A look at degree of spin polarisation near the Fermi level and density of states near the Fermi level in crystals that contain tungsten

The table below lists the degree of spin polarisation near the Fermi level and density of states near the Fermi level of 9 crystals that contain tungsten, all calculated with r2SCAN in VASP. The structures themselves come from an earlier relaxation with PBEsol.

| crystal | structure | degree of spin polarisation (%) | DOS within 0.2 eV of the Fermi level (states/eV per atom) |
|---|---|---|---|
| CrWCN | I-4m2 | 15 | 0.48 |
| Co4WMo | F-43m | 10 | 1.00 |
| Sr2CuWO6 | Fm-3m | 100 | 0.19 |
| VWO5 | Amm2 | 85 | 0.21 |
| Co3Ni3PtW | P-4m2 | 46 | 0.78 |
| Al5CoW2 | P4/mmm | 63 | 0.30 |
| Ba2CoWO6 | Fm-3m | 100 | 0.48 |
| Co2WSi | Heusler | 62 | 0.37 |
| TaCo2Ru2W | Imm2 | 3 | 0.96 |

Where the density of states near the Fermi level is higher, the degree of spin polarisation near the Fermi level is mostly lower. Ba2CoWO6 and Al5CoW2 go against this tendency. Ba2CoWO6 has the higher density of states near the Fermi level (0.48 states/eV per atom against 0.30 states/eV per atom), yet its degree of spin polarisation near the Fermi level is higher than that of Al5CoW2: 100 % compared with 63 %.